# Calculated density of states near the Fermi level and work function, films with (11-20) faces

This data set holds 6 films with (11-20) faces with their density of states near the Fermi level and work function, all calculated with PBE+D3(BJ) using CP2K 2026.2. The crystal structures had been relaxed with PBE before these calculations.

| crystal | crystal structure | film | DOS within 0.2 eV of the Fermi level (states/eV per atom) | work function (eV) |
|---|---|---|---|---|
| AuSbTe2(11-20) | R3m | 8.3 Å | 0.58 | 5.040 |
| Si3C(11-20) | P3m1 | 5.1 Å | 0.50 | 5.314 |
| Si2GeC(11-20) | P3m1 | 5.2 Å | 0.48 | 5.066 |
| MgB2(11-20) | P6/mmm | 6.2 Å | 0.31 | 4.362 |
| In2BSb2P(11-20) | P3m1 | 6.3 Å | 0.25 | 4.098 |
| K2Ge2CS(11-20) | P3m1 | 5.2 Å | 0.21 | 1.480 |

Si3C(11-20) came out with the largest work function (5.314 eV), while K2Ge2CS(11-20) had the smallest (1.480 eV). Where the density of states near the Fermi level was higher, the work function was mostly larger too. An example that did not follow was AuSbTe2(11-20) against Si3C(11-20). The density of states near the Fermi level was 0.58 states/eV per atom for AuSbTe2(11-20) and 0.50 states/eV per atom for Si3C(11-20), yet the work function of AuSbTe2(11-20) (5.040 eV) was smaller than that of Si3C(11-20) (5.314 eV).